The table below lists the work function, density of states near the Fermi level and surface energy of 12 films that contain silicon, calculated with PBEsol in GPAW.

<table>
<tr><th>crystal</th><th>crystal structure</th><th>film</th><th>work function (eV)</th><th>DOS within 0.2 eV of the Fermi level (states/eV per atom)</th><th>surface energy (J/m²)</th></tr>
<tr><td>Si2Ge2SnC(010)</td><td>Imm2</td><td>7.7 Å</td><td>5.0</td><td>0.4</td><td>1.036</td></tr>
<tr><td>CoNiSi4(101)</td><td>P4/mmm</td><td>9.2 Å</td><td>5.1</td><td>0.2</td><td>1.510</td></tr>
<tr><td>YAlSi(110)</td><td>Cmcm</td><td>3.7 Å</td><td>3.2</td><td>0.8</td><td>1.559</td></tr>
<tr><td>TiNiSi4(11-20)</td><td>R-3m</td><td>3.6 Å</td><td>4.3</td><td>0.5</td><td>1.635</td></tr>
<tr><td>ZrTiSi4(001)</td><td>C2/m</td><td>21.7 Å</td><td>4.2</td><td>0.2</td><td>1.668</td></tr>
<tr><td>YTaSi2(010)</td><td>Pmc2_1</td><td>5.3 Å</td><td>3.5</td><td>0.9</td><td>1.760</td></tr>
<tr><td>NiPdSi(10-10)</td><td>P-62m</td><td>10.6 Å</td><td>4.8</td><td>0.3</td><td>2.052</td></tr>
<tr><td>TiSi(010)</td><td>Pnma</td><td>7.3 Å</td><td>4.0</td><td>0.7</td><td>2.171</td></tr>
<tr><td>HfSi2(100)</td><td>Cmcm</td><td>5.5 Å</td><td>4.6</td><td>0.7</td><td>2.224</td></tr>
<tr><td>NbWMoSi6(100)</td><td>Fmm2</td><td>6.8 Å</td><td>4.2</td><td>0.8</td><td>2.396</td></tr>
<tr><td>WSi2(110)</td><td>I4/mmm</td><td>15.9 Å</td><td>4.4</td><td>0.4</td><td>2.548</td></tr>
<tr><td>MoSi2(100)</td><td>I4/mmm</td><td>8.0 Å</td><td>4.9</td><td>0.6</td><td>2.927</td></tr>
</table>

The work function ranges from 3.2 eV for YAlSi(110) to 5.1 eV for CoNiSi4(101). On the whole, the work function runs against the density of states near the Fermi level, with a higher density of states near the Fermi level usually accompanied by a smaller work function. Compared with ZrTiSi4(001), MoSi2(100) has the higher density of states near the Fermi level (0.6 states/eV per atom against 0.2 states/eV per atom), but its work function, 4.9 eV, is larger than the 4.2 eV of ZrTiSi4(001). A mean work function of 4.7 eV holds for the 3 crystals that contain nickel, against 4.2 eV for all others.